The table collects PBEsol results from the unnamed code for the density, formation energy and volume per atom of 8 crystals that contain iron. The mean atomic mass is fixed by the formula and needs no calculation.

```
crystal,structure,density (g/cm³),mean atomic mass (u),formation energy (eV/atom),volume per atom (Å³)
Fe5NiC2,C2,7.9,45,0.02,9.55
MnFe2Ni3,C2/m,8.8,57,-0.01,10.81
FeNi,C2,8.8,57,-0.01,10.82
FeCoS2,Imm2,6.3,45,-0.43,11.77
FeS2,Pnnm,5.1,40,-0.73,12.98
FeCoPt2,R3m,15.8,126,-0.01,13.30
GaFe2Si,P-6m2,6.5,52,-0.33,13.35
EuFe2As2,I4/mmm,8.6,83,-0.68,16.01
```

- A larger volume per atom largely goes together with a lower formation energy, though not for every pair of crystals.
- The tendency does not hold for FeCoPt2 and FeCoS2. With a volume per atom of 13.30 Å³, FeCoPt2 exceeds FeCoS2 (11.77 Å³) in this respect, but its formation energy of -0.01 eV/atom is higher than that of FeCoS2, which is -0.43 eV/atom.
- The mean volume per atom is 10.39 Å³ among the 3 crystals that contain nickel and 13.48 Å³ among the others.
- EuFe2As2 has the largest volume per atom in the table (16.01 Å³), and Fe5NiC2 has the smallest volume per atom (9.55 Å³).
- Although the volume per atom of FeCoPt2 (13.30 Å³) is close to that of GaFe2Si (13.35 Å³), the two differ clearly in formation energy, with -0.01 eV/atom and -0.33 eV/atom.